### A look at density and volume per atom in crystals of space group P4/mmm

For 11 crystals of space group P4/mmm, the density and volume per atom shown below come from calculations with rSCAN, run in GPAW 26.7.0. The mean atomic mass is not a result of the calculations. It follows directly from the chemical formula.

| crystal | density (g/cm³) | mean atomic mass (u) | volume per atom (Å³) |
|---|---|---|---|
| ScAlN2 | 4.161 | 25 | 9.972 |
| TiAl | 3.877 | 37 | 16.031 |
| Na2BrCl | 2.773 | 40 | 24.148 |
| RbKF2 | 3.301 | 41 | 20.442 |
| NaTi2SbC | 5.125 | 50 | 16.363 |
| Al2CuRu | 6.888 | 55 | 13.174 |
| AlPbS2F | 6.036 | 63 | 17.459 |
| AlInSe2 | 5.439 | 75 | 22.876 |
| TiIn | 7.179 | 81 | 18.815 |
| LuGa5Co | 8.467 | 83 | 16.320 |
| NiIr | 16.802 | 125 | 12.399 |

By and large, the higher the mean atomic mass, the higher the density. Not every pair fits. With a mean atomic mass of 40 u, Na2BrCl is ahead of ScAlN2 at 25 u, but its density of 2.773 g/cm³ is lower than the 4.161 g/cm³ of ScAlN2. Why would Na2BrCl be less dense than ScAlN2 when its atoms are heavier? Its volume per atom is 24.148 Å³, against 9.972 Å³ for ScAlN2, and that accounts for the difference. NiIr tops the list for density with 16.802 g/cm³, while Na2BrCl comes last with 2.773 g/cm³.